**Calculated density and volume per atom of crystals of space group I4_1/amd that contain boron**

For 8 crystals of space group I4_1/amd that contain boron, the density and volume per atom were calculated with PBE using the unnamed plane-wave code, and the results are collected below. The mean atomic mass was obtained from the formula of each crystal, not calculated.

| crystal | density (g/cm³) | volume per atom (Å³) | mean atomic mass (u) |
|---|---|---|---|
| B2C | 2.5 | 7.4 | 11 |
| B | 2.3 | 7.8 | 11 |
| B2P | 2.8 | 10.4 | 18 |
| CaB2 | 2.8 | 12.3 | 21 |
| Ir2B | 17.7 | 12.4 | 132 |
| Ga2B | 5.6 | 14.8 | 50 |
| BBr2 | 4.7 | 20.1 | 57 |
| SrB | 3.8 | 21.5 | 49 |

The density is highest for Ir2B, at 17.7 g/cm³, and lowest for B, at 2.3 g/cm³. Crystals with a higher mean atomic mass tend to have a higher density as well.

Exceptions exist. One is BBr2, whose mean atomic mass of 57 u is higher than the 50 u of Ga2B, while its density of 4.7 g/cm³ is lower than the 5.6 g/cm³ of Ga2B. Although the atoms of BBr2 are heavier, its density is below that of Ga2B. Its volume per atom of 20.1 Å³, compared with 14.8 Å³ for Ga2B, accounts for this.